Minimum direct gaps of crystals that contain sulfur

I ran r2SCAN calculations in Quantum ESPRESSO for 19 crystals that contain sulfur, and the table collects the resulting minimum direct gaps. The atomic positions and cell shapes were taken from a prior PBEsol relaxation. The average atomic mass is just a consequence of the composition, so it is not an output of the calculations.

| crystal | structure | mean atomic mass (u) | minimum direct gap (eV) |
|---|---|---|---|
| ZrS2 | Pca2_1 | 52 | 1.490 |
| CdS | P3m1 | 72 | 1.450 |
| LiS3I | P6_3 | 46 | 2.059 |
| CdHgS2 | P3m1 | 94 | 0.447 |
| PtS | P4_2/mmc | 114 | 0.837 |
| La4S3O3 | P2/m | 70 | 1.548 |
| MgHgS2 | P-4m2 | 72 | 1.437 |
| Cd4HgS5 | P3m1 | 81 | 0.799 |
| ScCuS2 | P3m1 | 43 | 1.861 |
| KLiZnS2 | I-4m2 | 35 | 3.180 |
| RbNbS3 | Amm2 | 55 | 1.286 |
| CdS2 | Pa-3 | 59 | 1.800 |
| ZrS2 | P2_1/c | 52 | 1.262 |
| ZnS | NiAs type | 49 | 2.522 |
| ZnCd2HgS4 | P3m1 | 77 | 0.949 |
| BeS | zinc blende | 21 | 6.270 |
| BaS2 | C2/c | 67 | 1.879 |
| CdZnS2 | P3m1 | 60 | 1.849 |
| Zn5CdS6 | P3m1 | 53 | 2.183 |

The minimum direct gap is largest for BeS, with 6.270 eV, and smallest for CdHgS2, with 0.447 eV. Crystals with a larger minimum direct gap tend to have a lower mean atomic mass, though this is a tendency rather than a strict rule.

An example that does not fit is BaS2 against ZrS2 (P2_1/c): 1.879 eV against 1.262 eV in minimum direct gap, but 67 u against 52 u in mean atomic mass, so the mean atomic mass of BaS2 is higher. Splitting the table helps here: the 4 crystals that contain mercury average 0.908 eV in minimum direct gap, the others 2.098 eV.